Using VASP and the r2SCAN method, we computed the maximum atomic spin moment and band gap on the k-point mesh for 12 crystals that contain nickel, and the table gathers them in one place. Before these calculations, each structure was relaxed with another method, PBE+U. A gap below 0.1 eV counts as zero.

| crystal | max. spin moment of an atom (μB) | gap on the k-point mesh (eV) |
|---|---|---|
| LiVNiO4 (Imma) | 1.64 | 2.22 |
| KNa2NiO3 (Cmcm) | 1.75 | 1.21 |
| Ba3NiOs2O9 (P6_3/mmc) | 1.73 | 0.95 |
| Ni2MoO6 (P4_2/mnm) | 1.04 | 0.00 |
| MnCoNi4O8 (F-43m) | 3.76 | 0.00 |
| NiPb2B2O6 (P2_1/c) | 1.67 | 1.21 |
| K2VNiF8 (P2/c) | 1.74 | 0.42 |
| MnNiMo2O8 (C2/m) | 4.45 | 1.23 |
| CrNi5O8 (R-3m) | 2.66 | 0.00 |
| SrNi2Ge2O7 (Cmcm) | 1.69 | 1.68 |
| Sr4NiIrO8 (Cmmm) | 1.73 | 0.26 |
| K3VNiO4 (Cmcm) | 0.99 | 0.00 |

Knowing the maximum atomic spin moment of a crystal here tells us little about its band gap on the k-point mesh. Compare LiVNiO4 and NiPb2B2O6. Their maximum atomic spin moment hardly differs, at 1.64 μB and 1.67 μB, while their band gap on the k-point mesh is clearly apart, at 2.22 eV and 1.21 eV.

Whether every crystal listed here can actually be made is a question these calculations do not answer, and some of them have so far existed only in theory.